Band gap and lattice thermal conductivity at 300 K for a set of crystals that contain arsenic

Using the unnamed code with r2SCAN, I obtained band gap and lattice thermal conductivity at 300 K for 8 crystals that contain arsenic. These are listed in the table.

```
crystal     structure  band gap (eV)  lattice thermal conductivity at 300 K (W/(m K))
Ga2In3As5        Imm2            0.2                                               15
Al6As5P          P3m1            2.0                                               58
AlGaIn2As4      P-4m2            0.7                                               20
CoAs2          P2_1/c            0.2                                               28
Ga3SbAs2        I-4m2            0.5                                               24
In2SbAs         I-42d            0.0                                               13
In5Sb2As3        Imm2            0.0                                               11
In5Sb3As2        Imm2            0.0                                               11
```

As a rule, the lattice thermal conductivity at 300 K is higher where the band gap is larger, though not in every case. An exception is AlGaIn2As4: its band gap (0.7 eV) is larger than that of CoAs2 (0.2 eV), yet its lattice thermal conductivity at 300 K (20 W/(m K)) is lower than that of CoAs2 (28 W/(m K)).